# Table of band gaps for crystals of two elements

This section reports the band gaps of 19 crystals of two elements. The values were calculated with VASP 6.6.1, using HSE12s. The crystal structures used here had previously been relaxed with r2SCAN+D3(BJ). The mean atomic mass listed for each crystal is fixed by its formula rather than computed.

```
crystal  structure  band gap (eV)  mean atomic mass (u)
NbTe2    CdI2 type            0.0                 116.0
InSe         P-6m2            1.2                  96.9
AlSe         P-6m2            1.8                  53.0
SnO         P4/nmm            0.2                  67.4
GaTe     NiAs type            0.0                  98.7
As2Te3        C2/m            0.5                 106.5
CS2         rutile            3.8                  25.4
In2Se3       P-3m1            0.6                  93.3
SiTe2         Ibam            0.8                  94.4
GaTe          C2/m            1.7                  98.7
Se2C        rutile            3.0                  56.7
SiSe2         Ibam            2.6                  62.0
HfTe2    CdI2 type            0.0                 144.6
Te2S          Fmmm            0.0                  95.8
Te2C        rutile            1.6                  89.1
SO2           Aea2            4.4                  21.4
PbO         P4/nmm            1.9                 111.6
SiS2          Ibam            3.9                  30.7
GaSe         P-6m2            1.9                  74.3
```

A steady decrease of the band gap is observed on going down the group in SiS2 3.9 eV, SiSe2 2.6 eV, SiTe2 0.8 eV. The mean atomic masses roughly run against the band gaps, with the lower mean atomic masses found mostly among the crystals of larger band gap.

This does not hold for PbO compared with SnO. With a larger band gap, 1.9 eV versus 0.2 eV, PbO nonetheless has a higher mean atomic mass, 111.6 u versus 67.4 u. A mean band gap of 3.0 eV is obtained for the 4 crystals that contain sulfur, compared with 1.2 eV for the others.